Band gap and mean nearest-neighbour distance of crystals of space group I-4

The table below lists the band gap and mean nearest-neighbour distance of 8 crystals of space group I-4, calculated with PBE in SIESTA 5.4.2. No calculation is needed for the mean atomic mass, which is fixed by the formula of each crystal.

| crystal | band gap (eV) | mean atomic mass (u) | mean nearest-neighbour distance (Å) |
|---|---|---|---|
| In2HgSe4 | 0.6 | 107 | 2.6617 |
| GaInCdSe4 | 1.1 | 88 | 2.5378 |
| Ga2CdSe4 | 1.3 | 81 | 2.5092 |
| Hf2ZnGeP4 | 0.0 | 77 | 2.4720 |
| Mg5Te4Se | 2.3 | 71 | 2.7353 |
| Zr5HfN8 | 1.5 | 53 | 2.0732 |
| ZnSi2GeP4 | 0.0 | 40 | 2.3249 |
| LiLaMo2O8 | 3.3 | 39 | 1.9097 |

Of all entries, Mg5Te4Se has the largest mean nearest-neighbour distance, at 2.7353 Å, while LiLaMo2O8 has the smallest mean nearest-neighbour distance, at 1.9097 Å. A larger mean nearest-neighbour distance mostly goes together with a higher mean atomic mass in this table. A counterexample is given by Mg5Te4Se and GaInCdSe4. Although Mg5Te4Se has the larger mean nearest-neighbour distance (2.7353 Å against 2.5378 Å), a lower mean atomic mass is obtained for it (71 u against 88 u).